**Table of lattice parameter b and density for crystals of space group Pmc2_1 that contain tin**

This table holds calculated lattice parameter b and density for 7 crystals of space group Pmc2_1 that contain tin. The method was PET-OMat-S, run in UPET 0.3.1. Some of these crystals exist only on paper. Calculations of this kind do not show which can be made.

```
crystal    b (Å)  density (g/cm³)
Co4GeSn     7.52             9.30
PdPtSiSn    6.52            10.37
MgSnO2      7.93             4.16
WSnO5       5.35             5.19
NiPdSn2     6.22             9.05
LiMnSnO4    5.49             4.96
SiGeSn2N4   7.71             5.99
```

The lattice parameter b and the density are not clearly related here.